Calculated values of the density and mean nearest-neighbour distance are presented for 16 crystals that contain selenium. The calculations were carried out with LAMMPS 22 Jul 2025 at the Stillinger-Weber level. Unlike the other columns, the mean atomic mass is determined by the formula and not by calculation.

```
crystal      structure  density (g/cm³)  mean nearest-neighbour distance (Å)  mean atomic mass (u)
Cd3Hg2Te4Se      I-4m2              6.8                               2.7526                 132.8
Zn2Hg3Te4Se        R3m              7.3                               2.6668                 132.2
Hg4Te2SeS          R3m              8.1                               2.6509                 146.1
Hg4Se3S             Pm              8.1                               2.5856                 133.9
Cd6TeSe3S2          Cm              5.5                               2.5841                  91.9
Zn3HgTe3Se          Cm              6.3                               2.5799                 107.3
Cd3Se2S         Cmc2_1              5.5                               2.5697                  87.9
Cd2SeS          Pmc2_1              5.3                               2.5520                  84.0
Cd2SeS          P6_3mc              5.3                               2.5503                  84.0
Zn4Te3Se         P-43m              5.6                               2.5430                  90.4
Zn3CdTe2SeS       Amm2              5.4                               2.4968                  84.3
Zn2Cd4Se3S3       P3m1              5.2                               2.4845                  76.1
Zn2Cd3Se2S3        R3m              5.0                               2.4450                  72.2
Zn2SeS              Pm              4.7                               2.3823                  60.4
Zn5SeS4          I-4m2              4.3                               2.3594                  53.4
Zn7SeS6           Imm2              4.3                               2.3523                  52.1
```

Cd3Hg2Te4Se shows the largest mean nearest-neighbour distance of the set (2.7526 Å). At the other end lies Zn7SeS6, with 2.3523 Å. In broad terms, the mean nearest-neighbour distance tends to be larger where the mean atomic mass is higher. One exception is Hg4Te2SeS relative to Cd3Hg2Te4Se. The mean atomic mass is 146.1 u for Hg4Te2SeS and 132.8 u for Cd3Hg2Te4Se, but the mean nearest-neighbour distance of Hg4Te2SeS, 2.6509 Å, is smaller than the 2.7526 Å of Cd3Hg2Te4Se. A second counter-example is provided by Hg4Se3S and Zn2Hg3Te4Se, where Hg4Se3S has the higher mean atomic mass (133.9 u and 132.2 u, respectively) but its mean nearest-neighbour distance is smaller (2.5856 Å and 2.6668 Å, respectively).